Listed below are 7 point defects in crystals that contain iron with their density of states near the Fermi level and maximum atomic spin moment. These are calculated values, obtained with r2SCAN in VASP. For the structures themselves, I relied on an earlier relaxation with PBEsol.

```
crystal,crystal structure,defect,DOS within 0.4 eV of the Fermi level (states/eV per atom),max. spin moment of an atom (μB)
FePd,R-3m,25% Ni,0.81,3.05
FeCoPd,Imm2,"Pd-on-Co antisite, cell of 27 atoms",0.73,3.06
FeNi3,Cu3Au type,"Be-doped, cell of 32 atoms",0.61,3.14
Fe5SiB2,I4/mcm,"Ge-doped, cell of 32 atoms",0.55,2.50
Fe3Ge,Cu3Au type,25% Si,0.51,2.58
FeCo,CsCl type,"Au-doped, cell of 32 atoms",0.50,2.99
Fe2P,P-62m,16.7% Ni,0.48,2.40
```

At 0.81 states/eV per atom, the density of states near the Fermi level of FePd with 25% Ni is the highest in the table. That of Fe2P with 16.7% Ni, at 0.48 states/eV per atom, is the lowest. Crystals with a larger maximum atomic spin moment tend, on the whole, to have a higher density of states near the Fermi level as well. An exception can be seen in Be-doped FeNi3, whose maximum atomic spin moment (3.14 μB) is larger than that of FePd with 25% Ni (3.05 μB), while its density of states near the Fermi level (0.61 states/eV per atom) is lower than that of FePd with 25% Ni (0.81 states/eV per atom).